Films that contain copper: surface energy, mean nearest-neighbour distance and work function

The surface energy, mean nearest-neighbour distance and work function given here for 8 films that contain copper are computed values. They come from PBE calculations carried out with VASP.

```
crystal        crystal structure    film  surface energy (J/m²)  mean nearest-neighbour distance (Å)  work function (eV)
CuSe2(100)                  Pnnm   7.6 Å                  0.394                               2.3935                 5.0
CuS(001)                    Cmcm   5.5 Å                  0.598                               2.2075                 4.9
CuAuSn2(010)                Imm2  16.0 Å                  0.908                               2.6794                 4.4
AlCu4(10-11)                R-3m   9.2 Å                  1.196                               2.4976                 4.2
LuInCu2(110)             Heusler   7.0 Å                  1.199                               2.7959                 3.9
Al2CuAg2(001)               Immm  13.6 Å                  1.202                               2.6710                 4.2
Al2Cu3(001)                 C2/m   8.6 Å                  1.375                               2.5031                 4.3
TiCoCu2(110)                Pmmm   8.7 Å                  1.666                               2.4101                 4.5
```

Crystals with a larger work function tend to have a smaller mean nearest-neighbour distance. The trend is not strict. CuAuSn2(010) and AlCu4(10-11) run against this trend. CuAuSn2(010) has the larger work function (4.4 eV against 4.2 eV). Yet its mean nearest-neighbour distance is larger, at 2.6794 Å against 2.4976 Å. Of all crystals listed, CuSe2(100) has the largest work function (5.0 eV). LuInCu2(110) has the smallest work function (3.9 eV).